### Crystals that contain lithium: mean nearest-neighbour distance and net spin moment per atom

For this exercise, 8 crystals that contain lithium were calculated with PBEsol in the unnamed plane-wave code, and the table gives their mean nearest-neighbour distance and net spin moment per atom.

| crystal | structure | mean nearest-neighbour distance (Å) | net moment per atom (μB) |
|---|---|---|---|
| Li2CuO2 | Immm | 1.9371 | 0.20 |
| LiNbCrO4 | P4_322 | 1.9380 | 0.53 |
| Cs4NaLiCo2F12 | R3m | 2.1840 | 0.40 |
| LiFeS2 | C2/m | 2.3426 | 0.00 |
| KLiMnCl6 | P312 | 2.3803 | 0.33 |
| Li2NiCl4 | Cmmm | 2.4126 | 0.29 |
| LiTi | CsCl type | 2.7184 | 0.14 |
| LiGdSe2 | R-3m | 2.8194 | 1.75 |

Knowing the mean nearest-neighbour distance of a crystal here tells us little about its net spin moment per atom. Looking down the mean nearest-neighbour distance column, the largest value belongs to LiGdSe2 (2.8194 Å) and the smallest to Li2CuO2 (1.9371 Å).